For 6 crystals that contain gallium I have computed the Fermi velocity and density of states near the Fermi level with r2SCAN+SOC, using the unnamed plane-wave code. The results are collected in the table below. The atomic positions and cell shapes are those obtained by an earlier relaxation with r2SCAN. I have included the mean atomic mass for reference. It is taken from the formula, not computed.

| crystal | mean Fermi velocity (×10⁵ m/s) | DOS within 0.2 eV of the Fermi level (states/eV per atom) | mean atomic mass (u) |
|---|---|---|---|
| TiGa3 (Cu3Au type) | 6.113 | 0.52 | 64.26 |
| GaInP2 (R-3m) | 6.887 | 0.50 | 61.62 |
| GaInAs2 (R-3m) | 7.585 | 0.52 | 83.60 |
| GaInSb2 (R-3m) | 8.918 | 0.53 | 107.02 |
| Li2GaAu (F-43m) | 10.483 | 0.28 | 70.14 |
| GaAgSn (R3m) | 10.686 | 0.37 | 98.77 |

A higher mean atomic mass goes, in most cases, with a higher Fermi velocity. A counterexample: TiGa3 (mean atomic mass 64.26 u, Fermi velocity 6.113 ×10⁵ m/s) and GaInP2 (mean atomic mass 61.62 u, Fermi velocity 6.887 ×10⁵ m/s). The mean atomic mass of TiGa3 is higher, yet its Fermi velocity is lower.